This table lists the maximum gap near the Fermi level and change in volume per atom of 11 point defects in crystals that contain copper. All values were calculated with HSE06 in the unnamed code.

```
crystal	crystal structure	defect	max. gap near the Fermi level (eV)	change in volume (%)
Cu3AsS4	Pmn2_1	Sb-doped, cell of 32 atoms	0.4	2.203
SrYCuSe3	Cmcm	25% Pd	1.6	-0.010
GaCuTe2	I-42d	25% Ag	1.2	2.901
Cu2GeSe2S	Cmc2_1	P-doped, cell of 36 atoms	1.0	-0.205
BaCuN	C2/c	O-doped, cell of 36 atoms	0.6	-0.692
Cu3PSe4	Pmn2_1	8.33% Hg	0.9	2.756
ZnCu2GeS4	Pmn2_1	25% Ga	1.3	0.974
AlGaCu2S4	I-42m	25% Zn	1.6	3.929
SrCuSeF	P4/nmm	12.5% Na	2.3	-0.021
CuPN2	I-42d	10% Mo	1.9	2.847
BaScCuSe3	Cmcm	16.7% Pb	1.2	3.622
```

SrCuSeF with 12.5% Na has the largest maximum gap near the Fermi level in the table, at 2.3 eV. The smallest maximum gap near the Fermi level belongs to Sb-doped Cu3AsS4, at 0.4 eV. The maximum gap near the Fermi level and the change in volume per atom do not follow each other in any clear way here.